## Crystals that contain gallium: calculated formation energy, mean nearest-neighbour distance, shear modulus and bulk modulus

The table below lists the formation energy, mean nearest-neighbour distance, shear modulus and bulk modulus of 10 crystals that contain gallium, all calculated with MACE-MPA-0 in MACE.

```json
[
  {"crystal": "AlGaFe2Co4 (P4/mmm)", "formation energy (eV/atom)": -0.290, "mean nearest-neighbour distance (Å)": 2.48, "shear modulus (GPa)": 97.15, "bulk modulus (GPa)": 214.3},
  {"crystal": "Lu4Al3GaO12 (R3)", "formation energy (eV/atom)": -3.236, "mean nearest-neighbour distance (Å)": 2.00, "shear modulus (GPa)": 83.54, "bulk modulus (GPa)": 185.4},
  {"crystal": "AlGaIn2O4 (P312)", "formation energy (eV/atom)": -1.858, "mean nearest-neighbour distance (Å)": 2.06, "shear modulus (GPa)": 64.64, "bulk modulus (GPa)": 129.1},
  {"crystal": "AlGaB2O6 (R-3)", "formation energy (eV/atom)": -2.575, "mean nearest-neighbour distance (Å)": 1.51, "shear modulus (GPa)": 110.75, "bulk modulus (GPa)": 197.0},
  {"crystal": "GaInSbAs (Pmm2)", "formation energy (eV/atom)": -0.188, "mean nearest-neighbour distance (Å)": 2.62, "shear modulus (GPa)": 21.85, "bulk modulus (GPa)": 47.3},
  {"crystal": "Ga2CdO4 (I-4)", "formation energy (eV/atom)": -1.769, "mean nearest-neighbour distance (Å)": 1.92, "shear modulus (GPa)": 27.82, "bulk modulus (GPa)": 71.4},
  {"crystal": "Ca6GaN5 (P6_3/mcm)", "formation energy (eV/atom)": -0.847, "mean nearest-neighbour distance (Å)": 2.24, "shear modulus (GPa)": 29.23, "bulk modulus (GPa)": 75.5},
  {"crystal": "AlGa2N3 (I-4m2)", "formation energy (eV/atom)": -0.834, "mean nearest-neighbour distance (Å)": 1.93, "shear modulus (GPa)": 100.63, "bulk modulus (GPa)": 161.0},
  {"crystal": "Sc4GaN5 (R-3m)", "formation energy (eV/atom)": -1.575, "mean nearest-neighbour distance (Å)": 2.22, "shear modulus (GPa)": 132.51, "bulk modulus (GPa)": 200.3},
  {"crystal": "YScGa2O6 (R3)", "formation energy (eV/atom)": -2.765, "mean nearest-neighbour distance (Å)": 2.03, "shear modulus (GPa)": 66.43, "bulk modulus (GPa)": 161.6}
]
```

Of the crystals in the table, AlGaFe2Co4 had the highest bulk modulus, at 214.3 GPa, and GaInSbAs the lowest bulk modulus, at 47.3 GPa. A higher bulk modulus tended to go with a higher shear modulus in this set. The tendency did not hold for AlGaFe2Co4 and AlGaB2O6. Although the bulk modulus of AlGaFe2Co4 was higher (214.3 GPa, compared with 197.0 GPa), its shear modulus came out lower (97.15 GPa, compared with 110.75 GPa). Among the crystals in the table, 5 contain aluminium. Their mean bulk modulus came to 177.4 GPa, while the remaining crystals averaged 111.2 GPa.